Results for crystals that contain tantalum: shear modulus, formation energy and volume per atom

We calculated shear modulus, formation energy and volume per atom for 9 crystals that contain tantalum with PET-OMAD-S in UPET 0.3.1, and the results are collected in the table below.

```json
[
  {"crystal": "ZrTaSiGe", "structure": "Pmm2", "shear modulus (GPa)": 54.48, "formation energy (eV/atom)": -0.4229, "volume per atom (Å³)": 17.138},
  {"crystal": "TaNb3BiAsP2", "structure": "Pmm2", "shear modulus (GPa)": 62.98, "formation energy (eV/atom)": -0.5789, "volume per atom (Å³)": 17.706},
  {"crystal": "TiTa5Si3C3", "structure": "Cm", "shear modulus (GPa)": 72.24, "formation energy (eV/atom)": -0.4650, "volume per atom (Å³)": 13.604},
  {"crystal": "Ta2AsP", "structure": "Imm2", "shear modulus (GPa)": 99.68, "formation energy (eV/atom)": -0.8093, "volume per atom (Å³)": 16.261},
  {"crystal": "ZrTa4C5", "structure": "Immm", "shear modulus (GPa)": 155.48, "formation energy (eV/atom)": -0.7666, "volume per atom (Å³)": 11.230},
  {"crystal": "HfTaVC3", "structure": "Imm2", "shear modulus (GPa)": 157.58, "formation energy (eV/atom)": -0.7016, "volume per atom (Å³)": 10.668},
  {"crystal": "Ti2TaBi", "structure": "P4/mmm", "shear modulus (GPa)": 39.61, "formation energy (eV/atom)": -0.1100, "volume per atom (Å³)": 18.563},
  {"crystal": "TaAu", "structure": "P4/mmm", "shear modulus (GPa)": 78.43, "formation energy (eV/atom)": -0.0988, "volume per atom (Å³)": 16.868},
  {"crystal": "Ta2VMoC4", "structure": "R-3m", "shear modulus (GPa)": 161.89, "formation energy (eV/atom)": -0.4355, "volume per atom (Å³)": 10.222}
]
```

- In most cases a higher shear modulus goes along with a smaller volume per atom.
- The trend breaks for TaNb3BiAsP2 and ZrTaSiGe. With 62.98 GPa against 54.48 GPa, the shear modulus of TaNb3BiAsP2 is higher, while its volume per atom of 17.706 Å³ is larger than the 17.138 Å³ of ZrTaSiGe.
- For shear modulus, the mean is 136.80 GPa across the 4 crystals that contain carbon and 67.04 GPa across the others.
- The highest shear modulus in the table belongs to Ta2VMoC4, at 161.89 GPa, and the lowest to Ti2TaBi, at 39.61 GPa.